## Computed bulk modulus and band gap across crystals that contain sulfur

Collected here are the bulk modulus and band gap of 11 crystals that contain sulfur, as obtained from LDA calculations in CP2K. The mean atomic mass in the table is not a result of the calculations but follows from the formula.

| crystal | structure | bulk modulus (GPa) | mean atomic mass (u) | band gap (eV) |
|---|---|---|---|---|
| Se3S | Im-3m | 90 | 67 | 0.000 |
| GeS2 | Pa-3 | 90 | 46 | 0.000 |
| InCuSeS | Pmm2 | 75 | 72 | 0.000 |
| Cd4TeSe2S | Pmmm | 74 | 96 | 0.000 |
| Sn3PbS4 | Pm-3m | 66 | 86 | 0.000 |
| Pb4TeS3 | Pm-3m | 61 | 132 | 0.000 |
| Pb2TeS | P4/mmm | 56 | 144 | 0.000 |
| Cd3HgTe2S2 | P3m1 | 52 | 107 | 0.000 |
| Cd4Te2SeS | Pm | 51 | 102 | 0.000 |
| Sn4Se3S5 | P3m1 | 39 | 73 | 0.145 |
| GaS | P6_3/mmc | 39 | 51 | 1.376 |

On the whole, a larger band gap goes with a lower bulk modulus in this table. With LDA, calculated band gaps tend to fall below the measured values. These calculations leave open whether each crystal can be made. Several may exist only on paper.